**Results for crystals that contain copper: volume per atom, shear modulus and transverse speed of sound**

Below are 11 crystals that contain copper, each with its volume per atom, shear modulus and transverse speed of sound as calculated with r2SCAN in GPAW.

| crystal | structure | volume per atom (Å³) | shear modulus (GPa) | transverse speed of sound (km/s) |
|---|---|---|---|---|
| ZnBeGaCuS4 | I-4 | 17.8 | 44 | 3.340 |
| Al3CuAs2S2 | P-4m2 | 20.6 | 40 | 3.335 |
| Al3CuAs2Se2 | P-4m2 | 22.3 | 37 | 2.951 |
| Al3CuAs2Te2 | P-4m2 | 25.1 | 34 | 2.745 |
| CuAu3 | Cu3Au type | 16.4 | 30 | 1.348 |
| ZnCuS2 | P-4m2 | 18.4 | 26 | 2.431 |
| NaCuSe | P4/nmm | 18.8 | 23 | 2.188 |
| NaCuAs | P6_3/mmc | 20.3 | 21 | 2.213 |
| InCd2CuS4 | I-42m | 23.2 | 21 | 2.107 |
| AlCdCuHgSe4 | I-4 | 25.2 | 21 | 1.882 |
| GaCuHg2Te4 | I-4 | 31.1 | 19 | 1.669 |

ZnBeGaCuS4 has the highest shear modulus in the table, at 44 GPa, and GaCuHg2Te4 the lowest, at 19 GPa. Where the shear modulus is higher, the transverse speed of sound is mostly higher too. Counter to this tendency, the transverse speed of sound of CuAu3 (1.348 km/s) is lower than that of NaCuAs (2.213 km/s), even though the shear modulus of CuAu3 is higher (30 GPa vs 21 GPa). Replacing one element by the next heavier one in its group lowers the shear modulus at each step: Al3CuAs2S2 40 GPa, Al3CuAs2Se2 37 GPa, Al3CuAs2Te2 34 GPa.